### Results for crystals of space group P-6m2: elastic constant C13, elastic constant C12 and elastic constant C33

Here you'll find 15 crystals of space group P-6m2. For each, the elastic constant C13, elastic constant C12 and elastic constant C33 were calculated with SevenNet-0 in SevenNet.

```
crystal     C13 (GPa)  C12 (GPa)  C33 (GPa)
TiPdRu2Si2        140      325.0     310.43
Fe2CoPd           132      171.8     409.62
Co5Cu             125      193.8     329.04
Co4GeP            120      458.6     290.60
InCo4P            120      290.7     321.70
CoNi2Pd           111      184.2     374.01
Sc2AlBiO6         109      217.4     233.34
Ti2V               93      101.7     145.89
Al2GaInO6          92      251.7     259.71
Cr6GaBi            91       89.5     230.08
Tl2AgAuO4          77       60.4     210.75
Cu7Ag              59      112.5     219.67
Zr4AlPb            53      101.4     169.44
Y2BeP2S            50       35.7     159.11
Sc4AgPb            48       79.1     109.55
```

On the whole, a higher elastic constant C33 goes along with a higher elastic constant C13 in this table. Cu7Ag and Ti2V go against the trend. With 219.67 GPa against 145.89 GPa, Cu7Ag has the higher elastic constant C33, yet its elastic constant C13 of 59 GPa is lower than the 93 GPa of Ti2V. The same happens with CoNi2Pd and TiPdRu2Si2: CoNi2Pd has the higher elastic constant C33, 374.01 GPa versus 310.43 GPa, while its elastic constant C13 is lower, 111 GPa versus 140 GPa. At 140 GPa, the elastic constant C13 of TiPdRu2Si2 is the highest elastic constant C13 here. The lowest elastic constant C13 is that of Sc4AgPb, at 48 GPa. The mean elastic constant C13 is 61 GPa across the 3 crystals that contain silver, compared with 103 GPa across the others.